## Effective hole mass, mean nearest-neighbour distance and minimum direct gap of crystals of space group I-4

The table below lists effective hole mass, mean nearest-neighbour distance and minimum direct gap for 14 crystals of space group I-4. These are calculated values, obtained with PBE using CP2K.

```
crystal	hole mass (mₑ)	mean nearest-neighbour distance (Å)	minimum direct gap (eV)
TiSnSe4	0.71	2.4475	0.8
ZrHfSn2O8	2.16	2.0326	3.0
Ca2WMoO8	2.23	1.9088	3.6
ZrHfTiGeO8	2.13	1.8853	3.4
LiZnAsO4	3.21	1.8102	3.3
Li2ZnSnS4	0.60	2.3976	2.1
KLaZrHfO6	1.33	2.1932	3.7
Zr2HfGeO8	1.96	1.9546	4.2
ScPS4	1.69	2.1378	1.6
ZnHgSiS4	0.81	2.2420	2.0
Zr2HfTiO8	1.65	1.9785	3.4
VBO4	2.29	1.5138	2.8
GeSnSe4	0.51	2.4312	1.4
SiCO4	3.55	1.4400	8.2
```

On the whole, the mean nearest-neighbour distance goes down as the effective hole mass goes up: where the effective hole mass is larger, the mean nearest-neighbour distance is usually smaller. The trend does not hold everywhere. ZrHfSn2O8 has a larger effective hole mass than Zr2HfGeO8 (2.16 mₑ vs. 1.96 mₑ), and still its mean nearest-neighbour distance (2.0326 Å) is larger than that of Zr2HfGeO8 (1.9546 Å). The largest mean nearest-neighbour distance in the table belongs to TiSnSe4 (2.4475 Å), and the smallest to SiCO4 (1.4400 Å).